**Comparing effective hole mass, minimum direct gap and mean nearest-neighbour distance across crystals that contain nitrogen**

Here we have calculated the effective hole mass, minimum direct gap and mean nearest-neighbour distance for 10 crystals that contain nitrogen, using PW91 as the method and VASP 6.6.1 as the program, and collected the results in a table.

\begin{tabular}{lrrrr}
\hline
crystal & structure & hole mass (mₑ) & minimum direct gap (eV) & mean nearest-neighbour distance (Å) \\
\hline
AlN & zinc blende & 0.659 & 4.041 & 1.9051 \\
AlGa2P2N & Imm2 & 0.205 & 0.377 & 2.1824 \\
ScAlN2 & P-4m2 & 1.931 & 2.928 & 1.9805 \\
AlIn2N3 & Cmc2\_1 & 0.340 & 0.892 & 1.9969 \\
Li2CN2 & I4/mmm & 1.142 & 3.780 & 1.5715 \\
MgGeN2 & R-3m & 0.706 & 2.672 & 2.0987 \\
ScAlN2 & P4/mmm & 0.289 & 0.727 & 2.1645 \\
GaAlN2 & P-4m2 & 0.524 & 2.678 & 1.9219 \\
GaN & zinc blende & 0.336 & 1.560 & 1.9692 \\
InAlN2 & P-4m2 & 0.327 & 1.041 & 1.9908 \\
\hline
\end{tabular}

- Of all the crystals listed, AlN has the largest minimum direct gap (4.041 eV) and AlGa2P2N the smallest (0.377 eV).
- As a rule of thumb for this table, a larger mean nearest-neighbour distance mostly comes with a smaller minimum direct gap, even if not every pair of crystals follows it.
- An exception can be found in MgGeN2 and InAlN2. With 2.0987 Å, MgGeN2 has a larger mean nearest-neighbour distance than InAlN2 with 1.9908 Å, yet its minimum direct gap (2.672 eV) is larger than the minimum direct gap of InAlN2 (1.041 eV).
- A similar mean nearest-neighbour distance does not guarantee a similar minimum direct gap, as ScAlN2 (P-4m2) and AlIn2N3 show. With 1.9805 Å and 1.9969 Å, their mean nearest-neighbour distance hardly differs, but the minimum direct gap is 2.928 eV and 0.892 eV respectively.